Below are gap between filled and empty levels, change in volume per atom and substitution energy of 11 platinum-doped crystals, all computed with PBEsol using the unnamed code.

| crystal | crystal structure | defect | gap between filled and empty levels (eV) | change in volume (%) | substitution energy (eV) |
|---|---|---|---|---|---|
| PbTiO3 | P4mm | Pt-doped, cell of 30 atoms | 2.034 | −2.4 | 8.241 |
| Cu2ZnSnSe4 | I-42m | Pt-doped, cell of 32 atoms | 0.000 | −2.0 | 1.490 |
| ZnSnP2 | I-42d | Pt-doped, cell of 40 atoms | 0.000 | −1.6 | 0.948 |
| MgSe | zinc blende | Pt-doped, cell of 54 atoms | 0.000 | −0.4 | 4.268 |
| SrTiO3 | I4/mcm | Pt-doped, cell of 40 atoms | 1.752 | 0.3 | 8.005 |
| ZnO | wurtzite | Pt-doped, cell of 36 atoms | 0.229 | 0.9 | 5.359 |
| Hf3N4 | I-43d | Pt-doped, cell of 28 atoms | 0.266 | 1.4 | 7.681 |
| CuPN2 | I-42d | Pt-doped, cell of 32 atoms | 0.054 | 1.8 | 2.721 |
| BaNiO2 | Cmcm | Pt-doped, cell of 32 atoms | 0.211 | 1.9 | 1.081 |
| CuSbS2 | Pnma | Pt-doped, cell of 32 atoms | 0.000 | 2.0 | 0.978 |
| SiO2 | P4_2/mnm | Pt-doped, cell of 48 atoms | 2.974 | 2.4 | 7.610 |

Although Pt-doped Hf3N4 and Pt-doped SiO2 nearly match in substitution energy (7.681 eV against 7.610 eV), their gaps between filled and empty levels are clearly apart, 0.266 eV against 2.974 eV. Crystals whose substitution energy is higher tend to have a larger gap between filled and empty levels as well. An exception: Pt-doped MgSe has the higher substitution energy (4.268 eV against 1.081 eV for Pt-doped BaNiO2) but a smaller gap between filled and empty levels (0.000 eV against 0.211 eV). The 5 crystals that contain oxygen have a mean gap between filled and empty levels of 1.440 eV, the others one of 0.053 eV. The energies given are for neutral defects and for exchange of atoms with the pure elements.